## Band gap, electron affinity and ionisation energy for films with (100) faces: calculated values

Below, the band gap, electron affinity and ionisation energy are listed for 16 films with (100) faces. These values were obtained from calculations with LDA in CP2K 2026.2. All structures used here had first been relaxed with PBEsol.

```
crystal          crystal structure              film  band gap (eV)  electron affinity (eV)  ionisation energy (eV)
Sc2AlN3(100)                Cmc2_1             5.3 Å            0.9                    2.32                     3.2
SiGe4(100)                    C2/m  17.2 Å, H-capped            0.7                    3.58                     4.3
Ga3Bi2P(100)                  Imm2             4.2 Å            1.0                    3.93                     4.9
Pb5Te2Se3(100)                C2/m            12.7 Å            0.9                    4.19                     5.0
Al2GaAs3(100)                I-4m2            10.0 Å            0.7                    4.51                     5.2
AlGa2SbAs2(100)             Pmn2_1             4.1 Å            1.4                    3.85                     5.3
Al4InAs2P3(100)               Imm2             6.0 Å            0.2                    5.19                     5.4
Zn5Se2S3(100)                   C2            13.0 Å            1.3                    4.42                     5.7
Ag2GeS3(100)                Cmc2_1            17.5 Å            0.8                    4.95                     5.7
GaAlN2(100)                  P-4m2             7.9 Å            1.8                    4.01                     5.8
Ag2S(100)                     Cmcm             4.7 Å            1.9                    3.91                     5.9
KLaTi2O6(100)                I-42m            10.9 Å            2.3                    4.13                     6.5
MgGeO3(100)                   C2/m            16.0 Å            1.8                    4.85                     6.7
AlGaInN3(100)                 C2/m            22.5 Å            0.2                    6.75                     6.9
TiO2(100)                 P4_2/mnm            11.5 Å            2.0                    5.94                     7.9
GeO2(100)                     Pbcn             8.7 Å            1.6                    7.04                     8.7
```

The ionisation energy is highest for GeO2(100) (8.7 eV) and lowest for Sc2AlN3(100) (3.2 eV). A tendency can be seen for the electron affinity to be larger where the ionisation energy is higher. This does not hold for Ag2S(100) and Al2GaAs3(100). The ionisation energy of Ag2S(100) is higher (5.9 eV against 5.2 eV), but its electron affinity is smaller, at 3.91 eV against 4.51 eV. For the 4 crystals that contain oxygen, the mean ionisation energy is 7.5 eV. For the remaining ones, it is 5.3 eV.